Here are volume per atom, density and minimum direct gap for 11 crystals that contain titanium. None of these are measured. They were calculated with vdW-DF-cx in SIESTA. Mean atomic mass comes from the formula alone. No calculation is needed.

| crystal | volume per atom (Å³) | mean atomic mass (u) | density (g/cm³) | minimum direct gap (eV) |
|---|---|---|---|---|
| TiNiP2S6 (C2) | 19.0 | 36.09 | 3.2 | 0.355 |
| SrTiO3 (R-3) | 13.2 | 36.70 | 4.6 | 3.722 |
| TiO2 (C2/m) | 12.0 | 26.62 | 3.7 | 2.954 |
| BaSrTi2O6 (Pm) | 12.4 | 41.67 | 5.6 | 2.244 |
| ZrTiO4 (P-4m2) | 10.5 | 33.85 | 5.3 | 2.420 |
| TiO2 (P6_222) | 19.4 | 26.62 | 2.3 | 3.561 |
| TiSiO4 (Pmma) | 20.8 | 23.32 | 1.9 | 3.406 |
| Rb2Ti2Au2PN3 (Fmm2) | 23.6 | 73.36 | 5.2 | 0.866 |
| TiGe (zinc blende) | 24.5 | 60.25 | 4.1 | 0.241 |
| ZrTi2Pb3O9 (P-3m1) | 12.9 | 63.50 | 8.2 | 2.207 |
| CaTiO3 (cubic perovskite) | 11.5 | 27.19 | 3.9 | 2.370 |

The highest density in the table belongs to ZrTi2Pb3O9. The lowest belongs to TiSiO4. There is a tendency here. A higher density mostly means a higher mean atomic mass. ZrTiO4 and TiGe are one exception. The density of ZrTiO4 is higher (5.3 g/cm³ against 4.1 g/cm³). But its mean atomic mass is lower (33.85 u against 60.25 u). TiGe has the heavier atoms, yet it is the less dense of the two. Its atoms simply need more room, with 24.5 Å³ each against 10.5 Å³ in ZrTiO4. Since density is mean atomic mass over volume per atom, nothing else is needed to explain it. BaSrTi2O6 and Rb2Ti2Au2PN3 are another exception. The density of BaSrTi2O6 is higher, 5.6 g/cm³ against 5.2 g/cm³. Yet its mean atomic mass is lower: 41.67 u against 73.36 u. Density is mean atomic mass divided by volume per atom. Rb2Ti2Au2PN3 has the heavier atoms, but also the larger volume per atom: 23.6 Å³ against 12.4 Å³ for BaSrTi2O6. The volume wins, and Rb2Ti2Au2PN3 is less dense.